The following table covers 10 crystals of space group P2/m. Their lattice parameter b and density of states near the Fermi level are not measured values but results of rev-vdW-DF2 calculations that I carried out with VASP 6.6.1. The mean atomic mass in the table is not a result of the calculations but follows from the chemical formula.

| crystal | mean atomic mass (u) | b (Å) | DOS within 0.2 eV of the Fermi level (states/eV per atom) |
|---|---|---|---|
| NbFeS4 | 46.17 | 3.3232 | 0.55 |
| HfTiSe2S2 | 74.74 | 3.5587 | 0.15 |
| HfPtTe2Se2 | 131.12 | 3.8378 | 0.31 |
| PdPtSe4 | 102.90 | 3.7825 | 0.36 |
| NbFeSe4 | 77.44 | 3.4269 | 0.53 |
| NbCrTe4 | 109.22 | 3.7160 | 0.51 |
| ReSnS4 | 72.19 | 3.3832 | 0.63 |
| NbFeTe4 | 109.86 | 3.6559 | 0.55 |
| PtSnSe4 | 104.95 | 3.8354 | 0.09 |
| PtReSe4 | 116.20 | 3.4724 | 0.59 |

A larger lattice parameter b usually goes with a lower density of states near the Fermi level in this table. Compared with HfTiSe2S2, PdPtSe4 has a larger lattice parameter b, 3.7825 Å against 3.5587 Å. Its density of states near the Fermi level, however, is higher: 0.36 states/eV per atom for PdPtSe4 and 0.15 states/eV per atom for HfTiSe2S2. The lattice parameter b does not separate HfPtTe2Se2 and PtSnSe4 (3.8378 Å against 3.8354 Å), but the density of states near the Fermi level does, at 0.31 states/eV per atom and 0.09 states/eV per atom. The 3 crystals that contain sulfur have a mean lattice parameter b of 3.4217 Å, and the others one of 3.6753 Å. HfPtTe2Se2 has the largest lattice parameter b in the table, at 3.8378 Å, while NbFeS4 has the smallest, at 3.3232 Å.